**Results table: density, effective electron mass and mean nearest-neighbour distance of crystals that contain titanium**

Calculated with PW91 in SIESTA, the density, effective electron mass and mean nearest-neighbour distance of 10 crystals that contain titanium are collected in the table below.

```
crystal             density (g/cm³)  electron mass (mₑ)  mean nearest-neighbour distance (Å)
TiC2O6 (C222)                 2.651               1.970                                 1.44
Ti2N2O (Cmc2_1)               2.779               0.939                                 1.86
TiO2 (I4_1/amd)               3.785               0.578                                 1.95
Ca2Ti2SO5 (Amm2)              3.338               0.881                                 2.01
BaCaTi2O6 (Pm)                4.852               0.752                                 2.03
Ti2Pb2SO5 (Amm2)              6.513               1.056                                 2.06
La4HfTi3O14 (R-3m)            6.171               1.076                                 2.09
BaSrTi2O6 (I4mm)              5.399               0.611                                 2.09
La4Hf3TiO14 (R-3m)            7.282               2.268                                 2.13
Ba2HfTiO6 (P4/mmm)            7.107               0.691                                 2.19
```

At the top of the density range sits La4Hf3TiO14 with 7.282 g/cm³. At the bottom is TiC2O6 with 2.651 g/cm³. By and large, mean nearest-neighbour distance increases along with density across these crystals.

Compare Ti2Pb2SO5 with BaSrTi2O6. The density of Ti2Pb2SO5 is higher (6.513 g/cm³ against 5.399 g/cm³), yet its mean nearest-neighbour distance (2.06 Å) is smaller than that of BaSrTi2O6 (2.09 Å). Splitting the table, the 3 crystals that contain hafnium average 6.853 g/cm³ in density, while the remaining ones average 4.188 g/cm³.